For 6 crystals of three elements, the table gives the maximum atomic spin moment, density of states near the Fermi level and degree of spin polarisation near the Fermi level as obtained from LDA calculations carried out with PySCF 2.15.1. The geometries entering these calculations come from an earlier relaxation with r2SCAN. Unlike the other columns, the mean atomic mass needs no calculation. It is fixed by the formula alone.

| crystal | structure | max. spin moment of an atom (μB) | DOS within 0.2 eV of the Fermi level (states/eV per atom) | degree of spin polarisation (%) | mean atomic mass (u) |
|---|---|---|---|---|---|
| Fe2CoPb | F-43m | 2.871 | 0.905 | 51 | 94.46 |
| Fe2CoSn | F-43m | 2.831 | 0.809 | 42 | 72.33 |
| Fe2CoGe | F-43m | 2.770 | 0.636 | 6 | 60.81 |
| GaFe2Co | F-43m | 2.664 | 0.878 | 43 | 60.09 |
| CsCoCl3 | P6_3/mmc | 2.481 | 0.947 | 100 | 59.64 |
| Fe2CoSi | F-43m | 2.737 | 0.460 | 34 | 49.68 |

As a rule, though not always, a crystal with a higher density of states near the Fermi level also has a higher degree of spin polarisation near the Fermi level. An exception is found in Fe2CoGe and Fe2CoSi, where the crystal with the higher density of states near the Fermi level, Fe2CoGe (0.636 states/eV per atom against 0.460 states/eV per atom), has the lower degree of spin polarisation near the Fermi level, 6 % against 34 %. The series Fe2CoSi 34 %, Fe2CoGe 6 %, Fe2CoSn 42 %, Fe2CoPb 51 % replaces a single element by the next one down its group, yet the degree of spin polarisation near the Fermi level does not move steadily up or down. Of the crystals listed, CsCoCl3 has the highest degree of spin polarisation near the Fermi level, 100 %, and Fe2CoGe the lowest, 6 %.